# Crystals that contain lead: calculated longitudinal speed of sound and maximum zone-centre phonon frequency without LO shift

The longitudinal speed of sound and maximum zone-centre phonon frequency without LO shift of 7 crystals that contain lead are tabulated below. I obtained them from calculations with PET-MAD-S 1.6, carried out in UPET 0.3.1.

```
crystal	structure	longitudinal speed of sound (km/s)	max. phonon at Γ, no LO shift (cm⁻¹)
La2Au2GePb	P3m1	3.1	142.3
In3Ag3PbSb	Pm	2.9	168.2
Pb5Te4S	I4/mmm	2.9	177.7
GeSnPb2	R3m	2.9	182.0
Cu6SnPb	Pmm2	3.8	208.3
Mg10TlPb	C2	4.0	246.3
Ge5PbC6	P3m1	6.9	758.2
```

The data show a positive link between maximum zone-centre phonon frequency without LO shift and longitudinal speed of sound, although some crystals may not follow it. Not every crystal fits. Compared with La2Au2GePb, Pb5Te4S has a higher maximum zone-centre phonon frequency without LO shift (177.7 cm⁻¹ versus 142.3 cm⁻¹) but a lower longitudinal speed of sound (2.9 km/s versus 3.1 km/s).